The table below lists the band gap, electron affinity and ionisation energy of 9 single layers that contain selenium, all calculated at the PBEsol level with GPAW 26.7.0. All structures had been relaxed beforehand at the r2SCAN level.

```
crystal       band gap (eV)  electron affinity (eV)  ionisation energy (eV)
Nb2WSe6               0.153                   5.377                    5.53
GeSnSe4               0.319                   5.388                    5.71
BiSbSe3               0.618                   4.850                    5.47
BiSbTe2Se             0.700                   4.388                    5.09
Zr4SeS7               0.894                   5.425                    6.32
W2MoTe4Se2            1.109                   3.739                    4.85
W2MoTe2Se2S2          1.386                   3.731                    5.12
WMo2Se6               1.429                   3.906                    5.34
Pt2SnSe4S2            1.698                   4.262                    5.96
```

A higher ionisation energy tends to accompany a larger electron affinity in this table. The tendency does not hold for WMo2Se6 and BiSbTe2Se. Although the ionisation energy of WMo2Se6 is higher (5.34 eV as against 5.09 eV), its electron affinity of 3.906 eV is smaller than the 4.388 eV of BiSbTe2Se. No crystal in the table exceeds Zr4SeS7 in ionisation energy (6.32 eV), and none falls below W2MoTe4Se2 (4.85 eV).